## On the Debye temperature, Poisson's ratio and formation energy of crystals of space group R-3m

Calculations with PET-OMat-S in UPET 0.3.1 yield the Debye temperature, Poisson's ratio and formation energy for 11 crystals of space group R-3m. These values make up the table.

| crystal | elastic Debye temperature (K) | Poisson's ratio | formation energy (eV/atom) |
|---|---|---|---|
| Ga4As3 | 124.80 | 0.4457 | -0.01 |
| ZnSnTe2 | 167.58 | 0.3470 | -0.24 |
| Cu6Pt | 329.31 | 0.3351 | -0.03 |
| ZrAlC2 | 531.26 | 0.3349 | -0.07 |
| Nb5CN4 | 539.83 | 0.3332 | -0.85 |
| Cd4SnSe5 | 223.16 | 0.3064 | -0.47 |
| Zr3TaN4 | 535.47 | 0.2975 | -1.60 |
| K4CdP2 | 191.46 | 0.2891 | -0.37 |
| SnPbSe2 | 196.81 | 0.2855 | -0.50 |
| Hf3RuN4 | 507.60 | 0.2604 | -1.28 |
| Ta4CrC5 | 548.33 | 0.2420 | -0.46 |

On the whole, the crystals with the higher formation energy are also those with the higher Poisson's ratio. Ta4CrC5 and Zr3TaN4 form an exception. The formation energy of Ta4CrC5 (-0.46 eV/atom) is higher than that of Zr3TaN4 (-1.60 eV/atom). Even so, the Poisson's ratio of Ta4CrC5 (0.2420) is lower than that of Zr3TaN4 (0.2975). The tendency also fails for K4CdP2 and Nb5CN4. The formation energy is higher for K4CdP2 (-0.37 eV/atom) than for Nb5CN4 (-0.85 eV/atom). The Poisson's ratio, by contrast, is lower for K4CdP2 (0.2891) than for Nb5CN4 (0.3332). At -0.01 eV/atom, the formation energy of Ga4As3 is the highest in the table. At the other end stands Zr3TaN4, with -1.60 eV/atom.